We calculated the mean nearest-neighbour distance and formation energy of 7 crystals of space group Immm that contain nitrogen with PBEsol in VASP, and the table summarizes the results.

| crystal | mean nearest-neighbour distance (Å) | formation energy (eV/atom) |
|---|---|---|
| Sc2InB2N5 | 1.90 | -0.1643 |
| NbV2CN2 | 2.07 | -0.9710 |
| Nb4MoN5 | 2.16 | -1.0300 |
| Nb2VN3 | 2.12 | -1.1896 |
| Hf2Nb2WN5 | 2.19 | -1.2806 |
| Zr2MoN3 | 2.22 | -1.4271 |
| Sc6GaN7 | 2.21 | -1.7937 |

The formation energy ranges from -1.7937 eV/atom for Sc6GaN7 to -0.1643 eV/atom for Sc2InB2N5. Crystals with a higher formation energy mostly have a smaller mean nearest-neighbour distance, though this is a tendency and not a strict rule. Compare Nb4MoN5 with Nb2VN3. Although Nb4MoN5 has the higher formation energy (-1.0300 eV/atom versus -1.1896 eV/atom), its mean nearest-neighbour distance of 2.16 Å is larger than the 2.12 Å of Nb2VN3.

These results do not establish that every crystal listed can be made. Some exist only as computed structures.